# Band gaps of crystals of space group Cm

The table below lists band gaps for 9 crystals of space group Cm, calculated with HSE06@PBE in GPAW. All structures had been relaxed with PBE before these calculations. Unlike the other columns, mean atomic mass follows from the formula alone.

```
crystal	band gap (eV)	mean atomic mass (u)
MgSn2Pb2Te2Se3	0.699	116.8
AlGa3SbAs3	0.747	72.8
Sn4TeSeS6	0.782	72.8
Al2GaB3As6	0.986	50.5
TaNbS5	1.221	62.0
Al5GaP5N	1.605	31.1
CaZnCd2O4	2.032	49.3
Li4GeCS6	2.258	25.4
LuAlGaInO6	3.938	48.2
```

- At the top of the band gap range is LuAlGaInO6 with 3.938 eV. At the bottom is MgSn2Pb2Te2Se3 with 0.699 eV.
- Mean atomic mass generally runs against band gap: crystals whose band gap is larger mostly have a lower mean atomic mass.
- TaNbS5 and Al2GaB3As6 run against this tendency. TaNbS5 has the larger band gap, 1.221 eV against 0.986 eV, yet its mean atomic mass is higher: 62.0 u against 50.5 u.